### The gap between filled and empty levels and maximum atomic spin moment of point defects in crystals that contain oxygen

Listed below are the gap between filled and empty levels and maximum atomic spin moment of 6 point defects in crystals that contain oxygen, each of them calculated at the B3PW91 level with VASP 6.6.1. Structural relaxation had been performed earlier with r2SCAN, and the resulting crystal structures were used as they were.

```
crystal   crystal structure                      defect  gap between filled and empty levels (eV)  max. spin moment of an atom (μB)
CaTaAlO5               C2/c  Cd-doped, cell of 32 atoms                                     1.004                               0.3
LiNbO3                  R3c  Zn-doped, cell of 40 atoms                                     2.320                               0.7
Li3TaO4               I-43m  Mg-doped, cell of 32 atoms                                     1.073                               0.4
ScVO4              I4_1/amd  Hf-doped, cell of 48 atoms                                     0.806                               0.2
InCuO2                 R-3m   P-doped, cell of 28 atoms                                     0.000                               0.1
LiTaO3                  R3c  Pb-doped, cell of 40 atoms                                     0.000                               0.2
```

Of all the crystals listed, Zn-doped LiNbO3 shows the largest maximum atomic spin moment (0.7 μB), while the smallest maximum atomic spin moment belongs to P-doped InCuO2 (0.1 μB). The maximum atomic spin moment and the gap between filled and empty levels broadly move together in this set, so that crystals with a larger maximum atomic spin moment mostly show a larger gap between filled and empty levels as well.